Crystals that contain oxygen and their minimum direct gap and effective electron mass

We look at the minimum direct gap and effective electron mass of 6 crystals that contain oxygen. The numbers are calculated, not measured. The method is LMBJ, and the program is VASP 6.6.1. The crystal structures were relaxed beforehand with HSE06.

```json
[
  {"crystal": "SrSnO3 (Imma)", "minimum direct gap (eV)": 3.67, "electron mass (mₑ)": 0.37},
  {"crystal": "SiO2 (P6_3/mmc)", "minimum direct gap (eV)": 9.16, "electron mass (mₑ)": 0.60},
  {"crystal": "BaSrHf2O6 (Imm2)", "minimum direct gap (eV)": 5.53, "electron mass (mₑ)": 0.68},
  {"crystal": "SiGeO4 (I-4)", "minimum direct gap (eV)": 7.94, "electron mass (mₑ)": 0.75},
  {"crystal": "BaSrZr2O6 (Imm2)", "minimum direct gap (eV)": 4.61, "electron mass (mₑ)": 0.77},
  {"crystal": "HfO2 (P2_1/c)", "minimum direct gap (eV)": 6.04, "electron mass (mₑ)": 1.54}
]
```

- The effective electron mass is largest for HfO2 (1.54 mₑ). It is smallest for SrSnO3 (0.37 mₑ).
- The effective electron mass and the minimum direct gap show no clear relation in this table.
- The mean effective electron mass is 0.61 mₑ for the 3 crystals that contain strontium. It is 0.96 mₑ for the others.